The table below lists the effective electron mass, effective hole mass and band gap of 10 crystals that contain tellurium. All values were calculated with r2SCAN+rVV10 in VASP. Before these calculations, the structures had been relaxed with a different method, PBE.

| crystal | structure | electron mass (mₑ) | hole mass (mₑ) | band gap (eV) |
|---|---|---|---|---|
| ZnCd2Te2Se | P3m1 | 0.090 | 0.22 | 0.824 |
| MnCdTe2 | P3m1 | 0.101 | 0.26 | 1.067 |
| Cd2TeS | Cm | 0.105 | 0.27 | 0.807 |
| BeCd2Te2Se | P3m1 | 0.123 | 0.28 | 0.953 |
| MgCd2Te2Se | P3m1 | 0.115 | 0.28 | 0.920 |
| Mg3TeSeS | P3m1 | 0.234 | 0.50 | 1.926 |
| CdPbTe2 | P3m1 | 0.327 | 0.51 | 1.008 |
| CdPb3Te3S | Pmm2 | 0.447 | 0.53 | 0.570 |
| Mg3CdTe3S | Pmm2 | 0.206 | 0.57 | 1.871 |
| K2TeBr6 | Fm-3m | 0.424 | 1.66 | 2.155 |

Looking at the effective hole mass column, K2TeBr6 comes out on top with 1.66 mₑ and ZnCd2Te2Se at the bottom with 0.22 mₑ. The effective hole mass mostly follows the effective electron mass, so that a larger effective electron mass tends to come with a larger effective hole mass. One exception is CdPbTe2 compared with Mg3CdTe3S: its effective electron mass is larger, 0.327 mₑ against 0.206 mₑ, but its effective hole mass of 0.51 mₑ is smaller than the 0.57 mₑ of Mg3CdTe3S.